Calculated density of states near the Fermi level, mean nearest-neighbour distance and Fermi velocity of crystals that contain lutetium

The table lists the calculated density of states near the Fermi level, mean nearest-neighbour distance and Fermi velocity of 7 crystals that contain lutetium, obtained with optB88-vdW in SIESTA 5.4.2. The mean atomic mass is not computed but derived from the chemical formula.

| crystal | structure | DOS within 0.2 eV of the Fermi level (states/eV per atom) | mean nearest-neighbour distance (Å) | mean atomic mass (u) | mean Fermi velocity (×10⁵ m/s) |
|---|---|---|---|---|---|
| LuMg | CsCl type | 1.2 | 3.19 | 99.64 | 3.51 |
| LuCd | CsCl type | 0.8 | 3.14 | 143.69 | 4.38 |
| LuHg | CsCl type | 0.7 | 3.11 | 187.78 | 5.00 |
| LuZn | CsCl type | 0.9 | 2.99 | 120.17 | 3.90 |
| LuCdSn | half-Heusler | 0.7 | 2.98 | 135.36 | 5.86 |
| LuHgSn | half-Heusler | 0.6 | 2.97 | 164.76 | 5.86 |
| LuZnSn | half-Heusler | 0.6 | 2.83 | 119.69 | 6.04 |

The crystals with a higher density of states near the Fermi level mostly have a lower Fermi velocity.